Calculated change in volume per atom and distance to the site's neighbours of point defects in crystals that contain cadmium

The following table gives calculated values for 12 point defects in crystals that contain cadmium. The change in volume per atom and distance to the site's neighbours were computed with r2SCAN+rVV10, and all runs were performed with the unnamed code.

| crystal | crystal structure | defect | change in volume (%) | mean distance to neighbours (Å) |
|---|---|---|---|---|
| CdCuAgSiTe4 | I-4 | 20% Pb | 3.65 | 3.0773 |
| GaCdSbS | R3m | Pb-doped, cell of 28 atoms | 3.05 | 2.8343 |
| ZnCd2Te3 | Imm2 | Sb-doped, cell of 30 atoms | 1.72 | 3.0211 |
| Cd2TeSe | P-4m2 | In-doped, cell of 32 atoms | 0.95 | 2.8026 |
| Cd2SeS | P4/nmm | Cl-doped, cell of 32 atoms | 0.89 | 2.8732 |
| Mg2ZnCdO4 | Amm2 | Bi-doped, cell of 32 atoms | 0.78 | 2.2356 |
| CdTe | zinc blende | Hf-doped, cell of 32 atoms | 0.61 | 2.8046 |
| CdCuAgSnSe4 | I-4 | Cl-doped, cell of 40 atoms | 0.44 | 2.7060 |
| TaGaCd2P4 | Pmm2 | Si-doped, cell of 32 atoms | −0.07 | 2.5941 |
| Al4CdP4Se | R3m | As-doped, cell of 40 atoms | −0.11 | 2.5400 |
| CdS | zinc blende | Ir-doped, cell of 32 atoms | −1.35 | 2.3655 |
| CdHg3Te4 | P-43m | 6.25% As | −1.88 | 2.5627 |

Crystals with a larger distance to the site's neighbours tend to have a larger change in volume per atom as well, although the relation is not strict. Si-doped TaGaCd2P4 and Bi-doped Mg2ZnCdO4 form an exception: the larger distance to the site's neighbours belongs to Si-doped TaGaCd2P4 (2.5941 Å, compared with 2.2356 Å), whereas its change in volume per atom (−0.07 %) is smaller than that of Bi-doped Mg2ZnCdO4 (0.78 %). Averaged over the 5 crystals that contain tellurium, the distance to the site's neighbours is 2.8537 Å. For the remaining crystals the mean is 2.5927 Å.